**Calculated electron affinity, energy above the bulk and ionisation energy for sheets that contain oxygen**

Here are 18 sheets that contain oxygen, each with its electron affinity, energy above the bulk and ionisation energy as calculated by PBE+D3(BJ). The calculations were run in GPAW.

| crystal | form | electron affinity (eV) | energy above the bulk (J/m²) | ionisation energy (eV) |
|---|---|---|---|---|
| SnPbO2 | 4 layers | 2.657 | 0.420 | 3.43 |
| Mg2H2O3 | single layer | 1.087 | 0.553 | 3.83 |
| MgZnH4O4 | 2 layers | 1.273 | 0.597 | 3.87 |
| ZnSn2O3 | 2 layers | 3.148 | 0.167 | 4.34 |
| CaCdH4O4 | 2 layers | 1.798 | 0.499 | 4.57 |
| PbO | 4 layers | 2.782 | 0.421 | 4.61 |
| MgSn2O3 | 2 layers | 3.734 | 0.335 | 4.89 |
| AlHO2 | 2 layers | 1.262 | 1.095 | 5.72 |
| V2WMoO10 | 2 layers | 5.675 | 0.642 | 5.86 |
| TeO2 | 2 layers | 3.561 | 0.531 | 5.88 |
| NaBH4O4 | single layer | 1.281 | 0.563 | 5.97 |
| CuSiO3 | 2 layers | 5.701 | 0.609 | 6.15 |
| BiIO | single layer | 4.674 | 0.309 | 6.26 |
| CdBiClO2 | 2 layers | 4.058 | 0.838 | 7.07 |
| NiPtO4 | 2 layers | 6.711 | 0.414 | 7.28 |
| V2MoSiO10 | single layer | 6.376 | 0.491 | 8.30 |
| MnC2O6 | 2 layers | 6.636 | 0.107 | 8.39 |
| TaVO5 | 2 layers | 6.744 | 0.429 | 8.55 |

The largest electron affinity belongs to TaVO5 (6.744 eV), while Mg2H2O3 has the smallest (1.087 eV). As a rule of thumb, the electron affinity follows the ionisation energy here. A crystal whose ionisation energy is higher mostly has an electron affinity that is larger. One exception is AlHO2. Its ionisation energy of 5.72 eV is higher than the 3.43 eV of SnPbO2, but its electron affinity, at 1.262 eV, is smaller than that of SnPbO2, at 2.657 eV. Another case of this kind involves NaBH4O4 and ZnSn2O3. With a higher ionisation energy of 5.97 eV against 4.34 eV for ZnSn2O3, NaBH4O4 might be expected to follow the tendency, yet its electron affinity of 1.281 eV is smaller than the 3.148 eV found for ZnSn2O3. If we separate the 5 crystals that contain hydrogen from the rest, the mean electron affinity comes to 1.340 eV for that group and 4.804 eV for the others.